Band gap and maximum zone-centre phonon frequency without LO shift of crystals that contain lead

The values in the following table are the band gap and maximum zone-centre phonon frequency without LO shift of 6 crystals that contain lead. I obtained them from HSE06 calculations carried out in the unnamed plane-wave code.

\begin{tabular}{lrrr}
\hline
crystal & structure & band gap (eV) & max. phonon at Γ, no LO shift (cm⁻¹) \\
\hline
BaPb2 & CdI2 type & 0.00 & 108.18 \\
SiPbAs2 & I-42d & 0.30 & 410.24 \\
MgPb2S3 & P-3m1 & 0.95 & 287.13 \\
SiGePb6O2 & P4/mmm & 0.00 & 360.96 \\
PbTe & rock salt & 1.18 & 20.95 \\
PtPb2 & fluorite & 0.00 & 101.62 \\
\hline
\end{tabular}

Knowing the maximum zone-centre phonon frequency without LO shift of a crystal in this table tells little about its band gap.